Table of Drude plasma energy, product of resistivity and mean free path and lattice parameter a for crystals of the CdI2 type

Using LDA in SIESTA 5.4.2, we calculate the Drude plasma energy, product of resistivity and mean free path and lattice parameter a for each of 6 crystals of the CdI2 type. The table shows the values.

| crystal | Drude plasma energy (eV) | resistivity × mean free path (×10⁻¹⁶ Ω m²) | a (Å) |
|---|---|---|---|
| PdTe2 | 5.91 | 12.28 | 4.03 |
| PtSe2 | 3.11 | 26.14 | 3.75 |
| TiTe2 | 3.31 | 21.99 | 3.68 |
| TiSe2 | 2.92 | 30.04 | 3.48 |
| Al2Cu | 7.75 | 9.77 | 2.80 |
| CuPt2 | 7.71 | 5.42 | 2.69 |

Al2Cu has the highest Drude plasma energy in the table, 7.75 eV, and TiSe2 has the lowest Drude plasma energy, 2.92 eV. Crystals with a higher Drude plasma energy mostly have a smaller product of resistivity and mean free path. Al2Cu and CuPt2 go against this tendency: Al2Cu has the higher Drude plasma energy (7.75 eV against 7.71 eV), yet its product of resistivity and mean free path is larger, 9.77 ×10⁻¹⁶ Ω m² against 5.42 ×10⁻¹⁶ Ω m².